Crystals of four elements: density and volume per atom

The following table gives the density and volume per atom of 11 crystals of four elements. The values are results of PBE calculations carried out in VASP 6.6.1.

| crystal | density (g/cm³) | volume per atom (Å³) |
|---|---|---|
| HfTaCN (R3m) | 13.872 | 11.535 |
| CaCuSnO4 (I4mm) | 5.607 | 12.115 |
| Ni2W2CS (Pmn2_1) | 12.066 | 12.137 |
| CaLa2TiO6 (R-3) | 5.496 | 13.951 |
| Ca2LiBiO4 (P4/mmm) | 4.959 | 15.070 |
| VPbSeO2 (P4/mmm) | 7.568 | 16.197 |
| Ga4AsPN2 (Pmm2) | 5.183 | 16.533 |
| BaCa2SbN (P4/mmm) | 4.336 | 27.055 |
| Sc3CuSe2S3 (P-62m) | 2.809 | 29.722 |
| CsK3Ta2Cl12 (P-4m2) | 3.220 | 29.724 |
| Ba3Sr3Sn2S2 (P-4m2) | 4.032 | 40.210 |

The volume per atom ranges from 11.535 Å³ for HfTaCN to 40.210 Å³ for Ba3Sr3Sn2S2. On the whole, the volume per atom is smaller where the density is higher. An exception is VPbSeO2: its density is higher than that of CaLa2TiO6 (7.568 g/cm³ against 5.496 g/cm³), yet its volume per atom is larger (16.197 Å³ against 13.951 Å³). Because the atoms of VPbSeO2 are heavier on average than those of CaLa2TiO6, at 73.8 u compared with 46.2 u, VPbSeO2 is the denser of the two in spite of its larger volume per atom. A further exception is Ba3Sr3Sn2S2: its density of 4.032 g/cm³ is higher than the 2.809 g/cm³ of Sc3CuSe2S3, yet its volume per atom of 40.210 Å³ is larger than the 29.722 Å³ of Sc3CuSe2S3. The mean atomic mass of Ba3Sr3Sn2S2 is 97.6 u, while that of Sc3CuSe2S3 is 50.3 u. This difference outweighs the larger volume per atom of Ba3Sr3Sn2S2 and makes it the denser crystal. For the 3 crystals that contain sulfur, the mean volume per atom comes to 27.356 Å³. The remaining crystals average 17.773 Å³.